### Density, Young's modulus, elastic constant C33 and elastic constant C44 of crystals that contain gallium

Listed: 12 crystals that contain gallium, with their density, Young's modulus, elastic constant C33 and elastic constant C44 from SevenNet-0+D3(BJ) calculations in SevenNet. It remains open from these calculations whether all of these crystals can be made. Some of them are known only on paper.

| crystal | structure | density (g/cm³) | Young's modulus (GPa) | C33 (GPa) | C44 (GPa) |
|---|---|---|---|---|---|
| GaTlBi2O6 | P-6m2 | 8.7 | 84 | 166.79 | 52.1 |
| Ga2In2Se3S | P3m1 | 5.0 | 35 | 44.04 | 6.9 |
| GaInN2 | P3m1 | 6.5 | 166 | 291.38 | 54.9 |
| Ga2Tl2TeSe3 | P3m1 | 6.5 | 20 | 31.12 | 3.0 |
| AlGaSbAs | P3m1 | 4.7 | 53 | 95.78 | 15.5 |
| GaInS2 | P6_3mc | 4.3 | 37 | 44.96 | 6.3 |
| AlGaIn2Se6 | P-6m2 | 5.4 | 20 | 94.86 | 19.2 |
| ScAl2GaN4 | P-42m | 4.0 | 192 | 244.83 | 104.7 |
| Sc2GaInO6 | P-6m2 | 5.1 | 163 | 220.74 | 71.9 |
| Ga4TeSe3 | P3m1 | 5.2 | 37 | 40.16 | 8.6 |
| AlGaIn2O6 | P-6m2 | 6.1 | 188 | 276.80 | 87.9 |
| Ga6In2Se5S3 | P3m1 | 4.8 | 38 | 40.41 | 7.0 |

Crystals with a higher elastic constant C44 mostly have a higher elastic constant C33 as well. Counterexample: Ga4TeSe3 and GaInS2. Elastic constant C44: 8.6 GPa and 6.3 GPa. Elastic constant C33: 40.16 GPa and 44.96 GPa. So Ga4TeSe3 has the higher elastic constant C44 and yet the lower elastic constant C33.